The table lists 7 crystals that contain oxygen with their density, formation energy and mean nearest-neighbour distance, calculated with MACE-MPA-0 in MACE. Unlike the other columns, the mean atomic mass comes directly from the formula, not from the calculations.

```
crystal      structure  density (g/cm³)  mean atomic mass (u)  formation energy (eV/atom)  mean nearest-neighbour distance (Å)
Rb2Hf2O5        P4/mmm             6.65                  67.5                     -2.9066                               2.2418
RbKSn2O3          R-3m             3.97                  58.6                     -1.5562                               2.3791
MgSb2O5           Cmcm             5.01                  43.5                     -1.7268                               2.0595
MgGa3InCdO8        R3m             5.84                  42.0                     -1.9567                               2.0409
Ba2CeZrO6       P4/mmm             6.00                  60.2                     -3.3166                               2.3315
Sr2HfSnO6       P4/mmm             6.74                  56.8                     -2.9341                               2.2233
Ba2HfPbO6       P4/mmm             8.05                  75.6                     -2.6717                               2.2860
```

The highest formation energy belongs to RbKSn2O3, at -1.5562 eV/atom. The lowest belongs to Ba2CeZrO6, at -3.3166 eV/atom. The formation energy and the density tend to move in opposite directions: a higher formation energy usually means a lower density. For Ba2HfPbO6 and Ba2CeZrO6, the formation energy is -2.6717 eV/atom and -3.3166 eV/atom, and the density is 8.05 g/cm³ and 6.00 g/cm³. Here the crystal with the higher formation energy has the higher density, against the tendency. A mean formation energy of -2.8375 eV/atom holds for the 3 crystals that contain hafnium, against -2.1391 eV/atom for the rest.